Crystals that contain carbon, calculated Poisson's ratios

For 11 crystals that contain carbon, Poisson's ratios were calculated with PBEsol, using VASP. Mean atomic mass is fixed by the formula, so it is not a result of these calculations.

| crystal | structure | mean atomic mass (u) | Poisson's ratio |
|---|---|---|---|
| HfTaC2 | P-3m1 | 96 | 0.24 |
| Ti5VC6 | C2/m | 30 | 0.21 |
| ZrTi2C | Cmmm | 50 | 0.28 |
| ZrSiC2 | P3m1 | 36 | 0.36 |
| PbCN2 | R-3m | 62 | 0.37 |
| Zr3HfC4 | Pm-3m | 63 | 0.21 |
| Si2C | I-4m2 | 23 | 0.30 |
| Ta2C | CdI2 type | 125 | 0.27 |
| Rb2PtC2 | P-3m1 | 78 | 0.31 |
| CdSiCS | P3m1 | 46 | 0.28 |
| NbGaC2 | P6_3mc | 47 | 0.34 |

A similar mean atomic mass need not mean a similar Poisson's ratio. PbCN2 has 62 u and 0.37, Zr3HfC4 has 63 u and 0.21. In this table the mean atomic mass and the Poisson's ratio show no clear relation.